Ionisation energy and band gap of sheets that contain bismuth

For 7 sheets that contain bismuth, the ionisation energy and band gap were calculated with HSE06@PBE in GPAW 26.7.0 and are given in the table. Structure relaxation had been done separately with r2SCAN+D3(BJ).

| crystal | form | ionisation energy (eV) | band gap (eV) |
|---|---|---|---|
| Bi2TeSe2 | turned 180°, Se over Se | 6.0 | 1.5 |
| Bi2S3 | parallel, S over a deeper S | 6.5 | 1.4 |
| Bi2S2O | single layer | 5.2 | 1.3 |
| Bi2Te2S | turned 180°, Te over Te | 5.5 | 1.2 |
| AgBiP2Se6 | 4 layers | 5.9 | 2.0 |
| BiBr3 | single layer | 7.7 | 3.8 |
| LuBiS2O | 2 layers | 5.0 | 0.9 |

Crystals with a larger band gap tend to have a higher ionisation energy. AgBiP2Se6 has a larger band gap than Bi2S3, 2.0 eV against 1.4 eV. Its ionisation energy is nevertheless lower, 5.9 eV against 6.5 eV. The mean ionisation energy is 5.5 eV for the 4 crystals that contain sulfur and 6.5 eV for the others.